Crystals of space group Fm-3m that contain oxygen: lattice parameter a and band gap

I ran revPBE calculations in GPAW for 6 crystals of space group Fm-3m that contain oxygen, and the table collects the resulting lattice parameter a and band gap. The mean atomic mass is listed for reference. It is fixed by the formula rather than computed.

```
crystal    mean atomic mass (u)  a (Å)  band gap (eV)
BaSrTi2O6                    42   8.03            1.8
SrCaSn2O6                    46   8.21            1.1
LaPb2PO6                     68   8.24            2.1
Sr2TiPbO6                    53   8.26            1.6
Ba2LaPO6                     54   8.35            4.3
Ba2TiPbO6                    63   8.41            1.2
```

Looking at the lattice parameter a, the range runs from 8.03 Å for BaSrTi2O6 up to 8.41 Å for Ba2TiPbO6. The lattice parameter a and the mean atomic mass broadly move together here. A larger lattice parameter a usually means a higher mean atomic mass, though not in every case. Ba2LaPO6 and LaPb2PO6 are a case where the trend breaks. Although Ba2LaPO6 has the larger lattice parameter a, at 8.35 Å versus 8.24 Å, its mean atomic mass is lower, at 54 u versus 68 u.

Band gaps calculated with revPBE are usually smaller than measured ones.